Below are Fermi velocity and density of 8 crystals that contain zinc, calculated with PBE using VASP.

| crystal | structure | mean Fermi velocity (×10⁵ m/s) | density (g/cm³) |
|---|---|---|---|
| MgZn | WC type | 11.15 | 4.0 |
| Mg2ZnPd | Heusler | 11.12 | 5.4 |
| MgZnTe2 | R-3m | 4.27 | 5.6 |
| Zn2TeSe | Amm2 | 4.72 | 5.9 |
| ZnCoO2 | R-3m | 1.20 | 6.6 |
| ZnTe | NiAs type | 5.09 | 6.6 |
| YNbZnCo | Amm2 | 2.64 | 7.0 |
| ZnNiCuPt | Pmm2 | 4.03 | 12.1 |

Crystals with a higher Fermi velocity mostly have a lower density. ZnTe and MgZnTe2 go against this: ZnTe has the higher Fermi velocity of the two (5.09 ×10⁵ m/s against 4.27 ×10⁵ m/s), yet its density is higher, 6.6 g/cm³ against 5.6 g/cm³. Another case runs against the tendency. The Fermi velocity of ZnNiCuPt (4.03 ×10⁵ m/s) is higher than that of ZnCoO2 (1.20 ×10⁵ m/s), whereas the density of ZnNiCuPt (12.1 g/cm³) is higher than the density of ZnCoO2 (6.6 g/cm³).

Densities from PBE are usually slightly too low, because the volumes it gives are slightly larger than measured.